Computed maximum gap near the Fermi level, maximum shift of a host atom and defect formation energy for a set of selenium vacancies

Calculated values (r2SCAN+D3(BJ)-ATM, the unnamed code) of the maximum gap near the Fermi level, maximum shift of a host atom and defect formation energy for 7 selenium vacancies follow.

| crystal | crystal structure | defect | max. gap near the Fermi level (eV) | max. shift of a host atom (Å) | defect formation energy (eV) |
|---|---|---|---|---|---|
| SrAgBiSe3 | P2_1/m | Se vacancy (next to 1 Ag, 2 Bi and 3 Sr), cell of 23 atoms | 1.369 | 0.565 | 2.19 |
| Ga8Se5S3 | P3m1 | Se vacancy (site 5 of 5), cell of 47 atoms | 0.767 | 0.353 | 3.01 |
| WSeS | – | Se vacancy, sheet, cell of 35 atoms | 1.347 | 0.147 | 2.65 |
| GaInSeS | P3m1 | Se vacancy (next to 3 Ga), cell of 31 atoms | 0.312 | 0.135 | 3.35 |
| Mo2SeS3 | Pm | Se vacancy, cell of 35 atoms | 0.543 | 0.115 | 2.71 |
| WMo3Se8 | P-6m2 | Se vacancy (site 4 of 4), cell of 47 atoms | 0.307 | 0.051 | 3.23 |
| Hf2SeS3 | P3m1 | Se vacancy, cell of 23 atoms | 1.121 | 0.033 | 4.04 |

Where the defect formation energy is higher, the maximum shift of a host atom is mostly smaller. The Se vacancy in Ga8Se5S3 goes against this: its defect formation energy is higher than that of the Se vacancy in WSeS (3.01 eV against 2.65 eV), yet its maximum shift of a host atom is larger (0.353 Å against 0.147 Å).

Convention: defects are neutral, and the reference for added or removed atoms is the pure elements.